## Crystals that contain niobium: mean nearest-neighbour distance and density

18 crystals that contain niobium were calculated with mBEEF in VASP. The table gives their mean nearest-neighbour distance and density. The column of mean atomic mass was taken from the formulas, not computed.

\begin{tabular}{lrrr}
\hline
crystal & mean atomic mass (u) & mean nearest-neighbour distance (Å) & density (g/cm³) \\
\hline
NbMo (Cmmm) & 94.43 & 2.76 & 9.62 \\
Hf2Nb4C3 (C2/m) & 84.96 & 2.17 & 9.77 \\
TaNbBi2O8 (P2) & 68.32 & 1.99 & 8.43 \\
NbRuMo2 (F-43m) & 96.47 & 2.71 & 10.41 \\
NbVMo2 (P4/mmm) & 83.94 & 2.71 & 9.12 \\
Nb2C (CdI2 type) & 65.94 & 2.18 & 7.90 \\
TaNbW2 (Heusler) & 160.38 & 2.76 & 16.39 \\
TiNbAlC (P-3m1) & 44.94 & 2.32 & 5.33 \\
LiNbO3 (R3c) & 29.57 & 1.89 & 4.66 \\
Nb2VC3 (P-3m1) & 45.46 & 2.16 & 7.30 \\
KNaNb2O6 (R3m) & 34.39 & 2.01 & 4.42 \\
Nb5Si3 (P6\_3/mcm) & 68.60 & 2.59 & 7.16 \\
TaNbGa2O8 (P2) & 45.11 & 1.92 & 7.03 \\
TaNbWC3 (P3m1) & 82.29 & 2.19 & 12.79 \\
Nb6AlSn (Pm-3) & 87.89 & 2.61 & 8.29 \\
Nb4MoC2N3 (P-6m2) & 53.36 & 2.20 & 8.28 \\
Nb6AlGa (Pm-3) & 81.77 & 2.62 & 8.02 \\
Nb3B2 (P4/mbm) & 60.07 & 2.21 & 8.01 \\
\hline
\end{tabular}

Crystals with a larger mean nearest-neighbour distance mostly have a higher mean atomic mass as well. Compare TiNbAlC with TaNbBi2O8: mean nearest-neighbour distance 2.32 Å and 1.99 Å, mean atomic mass 44.94 u and 68.32 u. Here the larger mean nearest-neighbour distance comes with the lower mean atomic mass.